Calculated band gap and volume per atom of crystals of space group I-4m2

The following table contains calculated band gap and volume per atom for 7 crystals of space group I-4m2. The calculations were done with WC in Quantum ESPRESSO. The mean atomic mass follows from the formula alone and is not a result of the calculations.

| crystal | band gap (eV) | mean atomic mass (u) | volume per atom (Å³) |
|---|---|---|---|
| KLiMgTe2 | 2.1 | 65.1 | 30.24 |
| Y2VAsO8 | 3.4 | 36.0 | 13.21 |
| KLiCdTe2 | 1.3 | 82.7 | 30.19 |
| GeBiSbSe4 | 0.0 | 102.8 | 26.40 |
| Ga3AsP2 | 1.2 | 57.7 | 20.98 |
| GeBiSbS4 | 0.0 | 75.9 | 23.45 |
| GeBiSbTe4 | 0.0 | 130.5 | 31.84 |

Looking at the mean atomic masses and volumes per atom together, a higher mean atomic mass is mostly accompanied by a larger volume per atom. This does not hold for GeBiSbSe4 and KLiMgTe2. Although the mean atomic mass of GeBiSbSe4 is higher (102.8 u compared with 65.1 u), its volume per atom of 26.40 Å³ is smaller than the 30.24 Å³ of KLiMgTe2. Separating the 3 crystals that contain tellurium from the rest gives mean volumes per atom of 30.76 Å³ and 21.01 Å³, respectively. Replacing one element by the elements below it in the same group raises the volume per atom at every step, as the series GeBiSbS4 23.45 Å³, GeBiSbSe4 26.40 Å³, GeBiSbTe4 31.84 Å³ shows.